This table collects our r2SCAN results for the density and effective electron mass of 8 crystals that contain oxygen. We run all calculations in the unnamed code.

| crystal | structure | density (g/cm³) | electron mass (mₑ) |
|---|---|---|---|
| V2O5 | P2_1/c | 3.10 | 1.04 |
| LiI3O8 | P-4 | 4.82 | 1.29 |
| ScInW2O8 | P-3m1 | 5.04 | 1.22 |
| MoTe3O12 | P4/mmm | 5.22 | 0.37 |
| Ba4MgZr5O15 | Cmmm | 5.78 | 0.89 |
| Zn2SiO4 | Pbam | 5.81 | 0.30 |
| Ba2InSbO6 | P4/mmm | 6.97 | 0.25 |
| Lu2SO2 | Ima2 | 8.42 | 0.51 |

- Sorting the rows by density shows that the effective electron mass mostly drops along the way, so a higher density tends to mean a smaller effective electron mass.
- Lu2SO2 and Zn2SiO4 go against this tendency: Lu2SO2 has the higher density (8.42 g/cm³ against 5.81 g/cm³), yet its effective electron mass is larger, 0.51 mₑ against 0.30 mₑ.
- LiI3O8 has the largest effective electron mass in the table, 1.29 mₑ, and Ba2InSbO6 has the smallest effective electron mass, 0.25 mₑ.